**Calculated elastic constant C33, bulk modulus and Young's modulus of crystals of space group P6_3mc**

I calculated the elastic constant C33, bulk modulus and Young's modulus for 20 crystals of space group P6_3mc with PET-OMat-S, using UPET, and list the results below.

| crystal | C33 (GPa) | bulk modulus (GPa) | Young's modulus (GPa) |
|---|---|---|---|
| CrAlMoC | 296.76 | 174.9 | 262 |
| ZrTaAlC | 273.65 | 147.7 | 245 |
| MoGe2C3 | 376.29 | 174.4 | 220 |
| RuBC | 555.09 | 304.6 | 216 |
| GePbC2 | 293.39 | 122.4 | 202 |
| TaAlC2 | 173.14 | 161.2 | 176 |
| HfFe4W | 258.90 | 144.9 | 173 |
| HfTiSbP | 195.05 | 115.4 | 171 |
| Zr3SiC4 | 261.56 | 162.4 | 155 |
| TaC | 272.27 | 217.1 | 153 |
| ScAlAu | 85.92 | 92.0 | 117 |
| Al4As3P | 145.68 | 69.1 | 105 |
| ZnS | 134.79 | 70.4 | 89 |
| AlGaInAs3 | 120.78 | 57.2 | 81 |
| Ge3Pb | 86.79 | 43.8 | 60 |
| Na6MnO4 | 77.24 | 49.3 | 54 |
| AlGa2Bi3 | 74.90 | 36.1 | 49 |
| CdS | 88.00 | 53.5 | 49 |
| HgS | 82.54 | 47.8 | 45 |
| SrYMg4 | 55.37 | 33.1 | 43 |

Of all entries, RuBC shows the highest bulk modulus (304.6 GPa) and SrYMg4 the lowest (33.1 GPa). As a rule, a higher bulk modulus goes with a higher elastic constant C33 in this table, with some exceptions. The tendency does not hold for TaAlC2 and GePbC2. Although TaAlC2 has the higher bulk modulus, 161.2 GPa compared with 122.4 GPa, its elastic constant C33 of 173.14 GPa is lower than the 293.39 GPa of GePbC2. There is a further exception in my results. For ScAlAu I obtain a bulk modulus of 92.0 GPa and an elastic constant C33 of 85.92 GPa, whereas for AlGaInAs3 the values are 57.2 GPa and 120.78 GPa. So ScAlAu has the higher bulk modulus, yet its elastic constant C33 is lower than that of AlGaInAs3. Down the group, the bulk modulus drops steadily: ZnS 70.4 GPa, CdS 53.5 GPa, HgS 47.8 GPa.